**Calculated work function and density of states near the Fermi level of films with (0001) faces**

Here we report calculated work function and density of states near the Fermi level for 17 films with (0001) faces. All values come from PBE calculations run in GPAW.

| crystal | crystal structure | film | work function (eV) | DOS within 0.2 eV of the Fermi level (states/eV per atom) |
|---|---|---|---|---|
| K(0001) | hcp | 15.6 Å | 2.410 | 0.827 |
| Mg3Au(0001) | P-3c1 | 4.3 Å | 3.229 | 0.479 |
| V2O3(0001) | R-3c | 4.8 Å | 3.238 | 0.645 |
| Sc2Hf3Ta3(0001) | – | 10 Å, Ta at the surface | 3.792 | 1.204 |
| In3Bi2(0001) | – | 14 Å, Bi at the surface | 3.920 | 0.614 |
| HfSn2(0001) | P6_222 | 7.7 Å | 4.026 | 0.949 |
| VSi2(0001) | P6_222 | 8.5 Å | 4.128 | 1.001 |
| MgCoCu(0001) | – | 13 Å, Mg at the surface | 4.214 | 0.707 |
| Al3Cu2(0001) | P-3m1 | 10.1 Å | 4.249 | 0.429 |
| NbGe2(0001) | P6_222 | 4.5 Å | 4.284 | 0.722 |
| Sn(0001) | P6_3/mmc | 11.6 Å, H-capped | 4.394 | 0.025 |
| Nb3Te4(0001) | P6_3/m | 7.3 Å | 4.408 | 0.704 |
| GeSn(0001) | R-3m | 21.5 Å, H-capped | 4.606 | 0.032 |
| Ni3Sn(0001) | P6_3/mmc | 4.3 Å | 4.665 | 1.459 |
| Cu(0001) | hcp | 8.4 Å | 4.764 | 0.367 |
| Ag3Au2(0001) | – | 12 Å, Au at the surface | 4.981 | 0.295 |
| FeCo2(0001) | P-3m1 | 12.3 Å | 5.000 | 1.267 |

We find no clear relation between the density of states near the Fermi level and the work function in this table. Looking at the work function, the largest value belongs to FeCo2(0001) (5.000 eV) and the smallest to K(0001) (2.410 eV).